### Results for point defects in crystals that contain hafnium: defect formation energy and density of states near the Fermi level

The table lists defect formation energy and density of states near the Fermi level for 10 point defects in crystals that contain hafnium, all calculated with PBEsol in VASP 6.6.1.

| crystal | crystal structure | defect | defect formation energy (eV) | DOS within 0.4 eV of the Fermi level (states/eV per atom) |
|---|---|---|---|---|
| Hf2TiN3 | I4/mmm | Hf vacancy, cell of 29 atoms | 2.9 | 0.283 |
| Hf2Cu | I4/mmm | Hf-on-Cu antisite, −0.8% biaxial strain in the (001) plane, cell of 27 atoms | 2.6 | 0.784 |
| HfIr3 | Cu3Au type | Hf vacancy, cell of 31 atoms | 6.6 | 0.869 |
| HfTa4C5 | R-3m | Hf vacancy, cell of 39 atoms | 6.6 | 0.287 |
| HfTiCO | R3m | Hf vacancy, cell of 27 atoms | 2.9 | 0.321 |
| Zr2Hf2C3N | R-3m | C interstitial, cell of 33 atoms | 4.4 | 0.211 |
| Hf2TiNbN4 | Pmmm | Nb-on-Ti antisite, cell of 32 atoms | 1.4 | 0.397 |
| Zr2HfN3 | I4/mmm | Zr vacancy, cell of 29 atoms | 2.9 | 0.247 |
| Zr3HfN4 | Pm-3m | Zr vacancy, cell of 31 atoms | 3.4 | 0.310 |
| HfTaNbC3 | P3m1 | H interstitial, cell of 25 atoms | 1.4 | 0.279 |

A similar density of states near the Fermi level (0.283 states/eV per atom for the Hf vacancy in Hf2TiN3, 0.287 states/eV per atom for the Hf vacancy in HfTa4C5) did not mean a similar defect formation energy, which came out as 2.9 eV and 6.6 eV. Sorting by density of states near the Fermi level gave no clear order in defect formation energy. The 3 crystals that contain titanium had a mean defect formation energy of 2.4 eV, the others one of 4.0 eV.

The energies listed are for neutral defects, where atoms were exchanged with the pure elements.